### Table of densities of states near the Fermi level for crystals that contain carbon

Values of densities of states near the Fermi level are given for 10 crystals that contain carbon. They were obtained from WC calculations run in Quantum ESPRESSO. Structures: relaxed with PBEsol prior to these calculations. Unlike the other columns, the mean atomic mass requires no calculation beyond the formula.

```
crystal   structure  mean atomic mass (u)  DOS within 0.2 eV of the Fermi level (states/eV per atom)
LiC       rock salt                   9.5                                                      0.558
BaB3C5         Amm2                  25.5                                                      0.068
Sc3FeC4        Immm                  29.8                                                      0.372
Ti3CN2       I4/mmm                  30.6                                                      0.344
TiNbC2       P4/mmm                  41.2                                                      0.317
Zr2CN          R-3m                  52.1                                                      0.253
Zr3CN2       I4/mmm                  52.3                                                      0.270
Ta2NbCN2       P3m1                  82.5                                                      0.394
Hf3CN2       I4/mmm                  95.9                                                      0.237
TaW3CN3        P3m1                  98.3                                                      0.378
```

The density of states near the Fermi level ranges from 0.068 states/eV per atom for BaB3C5 to 0.558 states/eV per atom for LiC. The density of states near the Fermi level does not follow the mean atomic mass in any consistent way here. Values of density of states near the Fermi level along a group: Ti3CN2 0.344 states/eV per atom, Zr3CN2 0.270 states/eV per atom, Hf3CN2 0.237 states/eV per atom. Each step down the group reduces the density of states near the Fermi level.